## Table of mean nearest-neighbour distance, ionisation energy and layer spacing for sheets that contain sulfur

The table covers 8 sheets that contain sulfur. Each row gives the mean nearest-neighbour distance, ionisation energy and layer spacing as calculated with PBE+D3(BJ) in the unnamed code.

```
crystal	form	mean nearest-neighbour distance (Å)	ionisation energy (eV)	layer spacing (Å)
SnS2	3 layers	2.58	6.66	5.8484
Hf4Se3S5	3 layers	2.57	5.87	5.9367
Hf3Se2S4	2 layers	2.56	5.81	5.9218
HfS2	3 layers	2.54	6.31	5.7722
WMoSe2S2	2 layers	2.44	5.12	6.2650
PtS2	4 layers	2.39	5.31	4.7142
GaS	2 layers	2.34	5.94	7.6958
HgSO4	2 layers	1.61	7.15	4.9063
```

SnS2 has the largest mean nearest-neighbour distance in the table at 2.58 Å, and HgSO4 the smallest mean nearest-neighbour distance at 1.61 Å. There is no clear trend between the mean nearest-neighbour distance and the layer spacing here.